## Grüneisen parameter and minimum optical phonon frequency of crystals that contain calcium from calculation

For 18 crystals that contain calcium, the Grüneisen parameter and minimum optical phonon frequency given below were calculated with PET-OMAD-S using UPET.

```json
[
  {"crystal": "CaH2", "structure": "fluorite", "Grüneisen parameter at 300 K": 1.38, "min. optical phonon at Γ (cm⁻¹)": 724.33},
  {"crystal": "CaMg2N2", "structure": "P-3m1", "Grüneisen parameter at 300 K": 1.45, "min. optical phonon at Γ (cm⁻¹)": 184.66},
  {"crystal": "CaSi2", "structure": "R-3m", "Grüneisen parameter at 300 K": 1.02, "min. optical phonon at Γ (cm⁻¹)": 168.94},
  {"crystal": "Ca2CuO3", "structure": "Immm", "Grüneisen parameter at 300 K": 1.66, "min. optical phonon at Γ (cm⁻¹)": 162.50},
  {"crystal": "CaAl2", "structure": "cubic Laves", "Grüneisen parameter at 300 K": 0.94, "min. optical phonon at Γ (cm⁻¹)": 149.46},
  {"crystal": "CaMgC2O6", "structure": "R-3", "Grüneisen parameter at 300 K": 0.92, "min. optical phonon at Γ (cm⁻¹)": 142.67},
  {"crystal": "NaCaP", "structure": "P-62m", "Grüneisen parameter at 300 K": 1.61, "min. optical phonon at Γ (cm⁻¹)": 129.39},
  {"crystal": "CsCaH3", "structure": "cubic perovskite", "Grüneisen parameter at 300 K": 0.89, "min. optical phonon at Γ (cm⁻¹)": 112.41},
  {"crystal": "CaRh2P2", "structure": "I4/mmm", "Grüneisen parameter at 300 K": 1.95, "min. optical phonon at Γ (cm⁻¹)": 110.35},
  {"crystal": "CaAuSb", "structure": "half-Heusler", "Grüneisen parameter at 300 K": 1.81, "min. optical phonon at Γ (cm⁻¹)": 105.70},
  {"crystal": "CaScGeH", "structure": "P-6m2", "Grüneisen parameter at 300 K": 0.23, "min. optical phonon at Γ (cm⁻¹)": 94.10},
  {"crystal": "Ca2PCl", "structure": "R-3m", "Grüneisen parameter at 300 K": 1.58, "min. optical phonon at Γ (cm⁻¹)": 93.88},
  {"crystal": "CaAuBi", "structure": "half-Heusler", "Grüneisen parameter at 300 K": 1.85, "min. optical phonon at Γ (cm⁻¹)": 93.56},
  {"crystal": "CsCaF3", "structure": "cubic perovskite", "Grüneisen parameter at 300 K": 1.40, "min. optical phonon at Γ (cm⁻¹)": 83.69},
  {"crystal": "Ca2CdPd2", "structure": "Immm", "Grüneisen parameter at 300 K": 1.40, "min. optical phonon at Γ (cm⁻¹)": 67.61},
  {"crystal": "CaWO4", "structure": "I4_1/amd", "Grüneisen parameter at 300 K": 0.92, "min. optical phonon at Γ (cm⁻¹)": 65.43},
  {"crystal": "Ca2AgPd2", "structure": "Immm", "Grüneisen parameter at 300 K": 1.54, "min. optical phonon at Γ (cm⁻¹)": 64.21},
  {"crystal": "CaPt5", "structure": "P6/mmm", "Grüneisen parameter at 300 K": 1.91, "min. optical phonon at Γ (cm⁻¹)": 61.76}
]
```

Among these crystals, CaScGeH has the smallest Grüneisen parameter, 0.23, while that of CaRh2P2 is largest, 1.95. In this table, the minimum optical phonon frequency and the Grüneisen parameter show no clear relation. The minimum optical phonon frequency is 94.10 cm⁻¹ for CaScGeH and 93.56 cm⁻¹ for CaAuBi, nearly the same. The Grüneisen parameter, however, is 0.23 for CaScGeH and 1.85 for CaAuBi.